# Volume per atom and density of crystals that contain silicon

Values of volume per atom and density for 15 crystals that contain silicon. They were calculated in tblite with GFN1-xTB. The column for mean atomic mass is not computed. It is taken from the chemical formula.

```
crystal	structure	volume per atom (Å³)	mean atomic mass (u)	density (g/cm³)
Si2Ge11Sn3	Pm	25.49	76	4.933
SiSn	R3m	27.13	73	4.492
SiGe9	R3m	24.13	68	4.691
Si4GeSn3	R3m	26.00	68	4.320
TaSi5Ge6	P-4m2	22.85	63	4.586
Si3Ge3SnC	Pm	20.21	54	4.445
Si3Sn	Pmma	24.30	51	3.468
Co4Si3Ge	R3	11.59	49	7.033
Si5Sn2C	P-42m	20.60	49	3.929
Si5Ge3	P3m1	22.80	45	3.262
Si7Sn	Cm	23.00	39	2.846
Si5SnC4	Cm	13.47	31	3.788
ZrSi2N4	spinel	10.28	29	4.694
NbSi3C4	P3m1	11.93	28	3.918
SiC	Pm	11.67	20	2.853
```

The largest volume per atom is that of SiSn, at 27.13 Å³. The smallest volume per atom is that of ZrSi2N4, at 10.28 Å³. There is a tendency here. Crystals with a larger volume per atom usually have a higher mean atomic mass. Si7Sn goes against this: its volume per atom is larger than that of Si3Ge3SnC (23.00 Å³ against 20.21 Å³), yet its mean atomic mass is lower (39 u against 54 u). Si5SnC4 and Co4Si3Ge do not follow the trend either. The volume per atom of Si5SnC4 (13.47 Å³) is larger than that of Co4Si3Ge (11.59 Å³), but the mean atomic mass of Si5SnC4 (31 u) is lower than the mean atomic mass of Co4Si3Ge (49 u). The 5 crystals that contain carbon have a mean volume per atom of 15.58 Å³. The others have a mean volume per atom of 21.76 Å³.